For 15 crystals that contain tantalum the table gives formation energy, density and mean nearest-neighbour distance. The numbers were calculated with PET-OMat-S, run in UPET 0.3.1. The formula alone gives the mean atomic mass. It does not depend on the calculations.

```
crystal        structure  formation energy (eV/atom)  density (g/cm³)  mean nearest-neighbour distance (Å)  mean atomic mass (u)
Ta3Nb3Co2S12        P321                     −1.0035             6.47                                2.389                 66.21
TaNiSiGe          Pmn2_1                     −0.1832             9.52                                2.429                 85.09
TiTaN2             P-3m1                     −1.2448            10.17                                2.183                 64.21
TaNb3C4             C2/m                     −0.5552             9.26                                2.237                 63.46
TaCrSe4             Cmmm                     −0.5001             6.71                                2.512                 91.47
TiTa2Al9            Fmmm                     −0.3481             5.66                                2.706                 54.38
ZrTa2IrSi4            Pm                     −0.4718            10.08                                2.517                 94.71
Ta3Ag         Cu3Au type                      0.2734            15.02                                2.941                162.68
TaAg4W3            Im-3m                      1.0276            14.31                                2.799                145.49
TiTaCo6           P4/mmm                     −0.2547            10.31                                2.533                 72.80
TaMo7N8             P3m1                     −0.5623             9.80                                2.173                 60.29
TaVN2               Imm2                     −1.2098            10.95                                2.141                 64.98
Ta3Nb2            I4/mmm                      0.0033            13.25                                2.872                145.73
TaMo              P4/nmm                     −0.1246            13.60                                2.772                138.45
Sr2TaGaN4           P4mm                     −0.8782             6.47                                2.103                 60.24
```

As the mean nearest-neighbour distance goes up, the formation energy mostly goes up with it. Take TiTaN2 and Sr2TaGaN4: the mean nearest-neighbour distance is larger for TiTaN2 (2.183 Å against 2.103 Å), but the formation energy is lower (−1.2448 eV/atom against −0.8782 eV/atom).